### Crystals of space group Cm that contain phosphorus, calculated bulk modulus, Young's modulus, mean nearest-neighbour distance and formation energy

Each row gives bulk modulus, Young's modulus, mean nearest-neighbour distance and formation energy for one of 13 crystals of space group Cm that contain phosphorus. The values come from SevenNet-l3i5 calculations in SevenNet.

```
crystal      bulk modulus (GPa)  Young's modulus (GPa)  mean nearest-neighbour distance (Å)  formation energy (eV/atom)
Al6PN5                      166                 204.86                                 1.94                     -1.1319
B6PN5                       308                 486.73                                 1.59                     -0.8392
TaNbV2P4                    166                 202.79                                 2.45                     -0.8328
AlGa5P5N                     82                 101.17                                 2.25                     -0.3835
Ga4In2As3P3                  60                  85.00                                 2.45                     -0.3241
Ga6PN5                      137                 172.85                                 2.00                     -0.3218
Al6Sb3AsP2                   58                  67.57                                 2.49                     -0.3214
AlIn5P6                      63                  95.69                                 2.50                     -0.2971
GaIn5As5P                    51                  63.75                                 2.59                     -0.2507
Al3In5P4N4                   85                  80.02                                 2.13                     -0.2159
AlIn2B2P5                    86                  84.55                                 2.11                     -0.1836
GaIn5Sb4AsP                  42                  44.55                                 2.69                     -0.1560
Ga5Sb2PN2                    56                  34.92                                 2.16                      0.0117
```

GaIn5Sb4AsP has the largest mean nearest-neighbour distance in the table, at 2.69 Å. B6PN5 has the smallest, at 1.59 Å. The bulk modulus and the mean nearest-neighbour distance tend to move in opposite directions in this table. TaNbV2P4 and Al3In5P4N4 go against this tendency. TaNbV2P4 has the higher bulk modulus of the two (166 GPa against 85 GPa). Yet its mean nearest-neighbour distance is larger: 2.45 Å against 2.13 Å.